The following table contains the calculated elastic constant C11, volume per atom, elastic constant C33 and transverse speed of sound for 15 crystals that contain zirconium. All values were obtained with MACE-MPA-0 in MACE.

```
crystal     structure  C11 (GPa)  volume per atom (Å³)  C33 (GPa)  transverse speed of sound (km/s)
ZrCdO3            R-3        231                13.882      169.4                              2.53
ZrVH4            R-3m        210                 7.931      214.6                              3.04
ZrAl2PbO6      P4/mmm        297                10.551      270.8                              3.97
ZrHf2SnO8         R3m        373                11.098      290.7                              3.34
ZrTaGe2        P4/mmm        220                18.904      328.8                              2.60
KLaZr2O6       P4/mmm        292                14.546      334.3                              3.90
ZrHfSiC        P4/mmm        276                16.227      340.1                              3.48
ZrNbCrN3         P3m1        401                10.467      347.4                              3.76
Zr2CrN3        I4/mmm        390                11.360      405.5                              3.98
ZrHfTi2N4      P4/mmm        434                10.945      489.4                              4.04
ZrHfN2         P4/nmm        427                11.957      492.1                              3.51
ZrHfN2          P-6m2        463                11.957      507.3                              3.81
Zr2TaNbN4       P-6m2        519                11.386      537.7                              4.06
ZrHfC2         P4/mmm        537                12.895      544.1                              4.55
Zr2Ta2PC2N     P4/mmm        374                12.817      563.8                              3.58
```

Crystals with a higher elastic constant C11 generally had a higher elastic constant C33, although the trend was not strict. Compared with Zr2Ta2PC2N, ZrHfTi2N4 had a higher elastic constant C11 (434 GPa against 374 GPa) but a lower elastic constant C33 (489.4 GPa against 563.8 GPa), contrary to the trend. Although the elastic constant C11 of ZrHf2SnO8 (373 GPa) was close to that of Zr2Ta2PC2N (374 GPa), the elastic constant C33 differed markedly, at 290.7 GPa against 563.8 GPa.